For 10 crystals that contain antimony, the minimum optical phonon frequency, longitudinal speed of sound and density were calculated with PET-MAD-S 1.6, using UPET. The results are given in the table below.

| crystal | structure | min. optical phonon at Γ (cm⁻¹) | longitudinal speed of sound (km/s) | density (g/cm³) |
|---|---|---|---|---|
| AlGa3In2Sb6 | P3m1 | 25 | 3.8 | 5.34 |
| In4SbAs2P | R3m | 34 | 4.0 | 5.41 |
| GaIn3Sb2As2 | Pmm2 | 43 | 3.8 | 5.58 |
| Ga4GeSb2Se | I-42m | 62 | 4.1 | 5.30 |
| AlGa3Sb2P2 | P3m1 | 43 | 4.9 | 4.60 |
| AlGa2Sb2As | Imm2 | 61 | 4.5 | 4.99 |
| Zn2Sn2SbAsP2 | P1 | 70 | 4.5 | 5.15 |
| AlIn2SbAs2 | I-4m2 | 47 | 4.3 | 5.15 |
| CaGa2Sb2 | R-3m | 59 | 4.0 | 5.01 |
| In4SbAsP2 | Cm | 43 | 4.1 | 5.22 |

- The density and the longitudinal speed of sound mostly move in opposite directions. A crystal with a higher density usually has a lower longitudinal speed of sound.
- Compare Ga4GeSb2Se and CaGa2Sb2: the density is higher for Ga4GeSb2Se (5.30 g/cm³ as opposed to 5.01 g/cm³), yet the longitudinal speed of sound of Ga4GeSb2Se is higher, at 4.1 km/s against 4.0 km/s.
- Taking the 5 crystals that contain indium as one group, their mean density is 5.34 g/cm³. The remaining crystals have a mean of 5.01 g/cm³.

Whether all of these crystals can be made is not something these calculations can tell. Some of them are known only on paper.